A comparison of density and mean nearest-neighbour distance in crystals that contain zirconium

In the following table, 21 crystals that contain zirconium are compared by their density and mean nearest-neighbour distance. These values come from calculations with PET-OMat-S in UPET. It should be said that the mean atomic mass is taken from the formula and not from the calculations.

| crystal | structure | density (g/cm³) | mean nearest-neighbour distance (Å) | mean atomic mass (u) |
|---|---|---|---|---|
| ZrTiO4 | Pc | 5.01 | 1.926 | 33.8 |
| ZrMn4Al8 | I4/mmm | 4.72 | 2.557 | 40.5 |
| ZrHfTiVO8 | Cmm2 | 5.85 | 1.962 | 41.4 |
| ZrS2 | Fd-3m | 3.59 | 2.575 | 51.8 |
| Ce2ZrO6 | P-3m1 | 6.75 | 2.265 | 51.9 |
| Zr2NbCN2 | P-3m1 | 7.25 | 2.283 | 52.6 |
| ZrMo5N6 | P-3m1 | 8.69 | 2.159 | 54.6 |
| Zr6HfVN8 | P2/m | 7.87 | 2.247 | 55.6 |
| ZrSi5Ge6 | P3m1 | 4.01 | 2.441 | 55.6 |
| ZrTiSi2Ge2 | P2 | 5.73 | 2.627 | 56.8 |
| Zr5Si3 | I4/mcm | 5.85 | 2.703 | 67.5 |
| ZrTaNbN3 | Amm2 | 10.05 | 2.214 | 67.9 |
| ZrTi | WC type | 5.63 | 3.043 | 69.5 |
| Zr2HfTiN2 | Amm2 | 8.01 | 2.187 | 72.8 |
| Zr3HfSi3Ge | Pm | 7.06 | 2.624 | 76.1 |
| ZrAg2PbS4 | C2/m | 5.69 | 2.666 | 80.3 |
| Zr2Zn5Pd5 | Cm | 8.78 | 2.600 | 86.8 |
| ZrTaSiGe | Pmn2_1 | 8.69 | 2.655 | 93.2 |
| ZrHfRu2 | Heusler | 11.34 | 2.821 | 118.0 |
| Zr2Hf4AlGa | Pmm2 | 9.84 | 3.028 | 124.1 |
| Zr2Pb3Te7 | I4/mmm | 6.75 | 2.958 | 141.4 |

Looking at the mean nearest-neighbour distance, the two ends of the range are ZrTi with 3.043 Å and ZrTiO4 with 1.926 Å. Crystals with a higher mean atomic mass mostly have a larger mean nearest-neighbour distance as well, although this is a tendency and not a strict rule. Zr2HfTiN2 and ZrS2 go against this tendency. Zr2HfTiN2 has the higher mean atomic mass of the two (72.8 u against 51.8 u), but its mean nearest-neighbour distance (2.187 Å) is smaller than that of ZrS2 (2.575 Å).